**Calculated band gaps of crystals of three elements**

The table lists band gaps for 9 crystals of three elements, calculated with PBEsol+D3(BJ) in GPAW 26.7.0. The geometries were taken from a previous relaxation with r2SCAN+D3(BJ). Unlike the other columns, the mean atomic mass does not come from the calculations but from the formula.

| crystal | structure | mean atomic mass (u) | band gap (eV) |
|---|---|---|---|
| GaCuBr4 | P2/m | 75.48 | 0.22 |
| Sn3Se4S2 | P3m1 | 81.79 | 0.63 |
| In2SeS | Pm | 85.17 | 0.56 |
| Ge3Sb2O9 | P6_3/m | 43.24 | 3.06 |
| Ga3InSe4 | Cm | 79.98 | 0.63 |
| B2PN | Amm2 | 16.65 | 0.88 |
| H2SeO3 | P1 | 21.50 | 4.35 |
| Sn2SeS3 | P3m1 | 68.76 | 0.65 |
| GaInS3 | Cmc2_1 | 56.14 | 1.69 |

Band gap and mean atomic mass tend to move in opposite directions here. Crystals with a larger band gap mostly show a lower mean atomic mass. Compared with GaCuBr4, Sn3Se4S2 has a larger band gap (0.63 eV against 0.22 eV) but a higher mean atomic mass (81.79 u against 75.48 u), contrary to the tendency.

A second exception is Ge3Sb2O9 against B2PN: the band gap of Ge3Sb2O9 is larger (3.06 eV against 0.88 eV), yet its mean atomic mass is higher (43.24 u against 16.65 u). H2SeO3 has the largest band gap, at 4.35 eV. GaCuBr4 has the smallest, at 0.22 eV.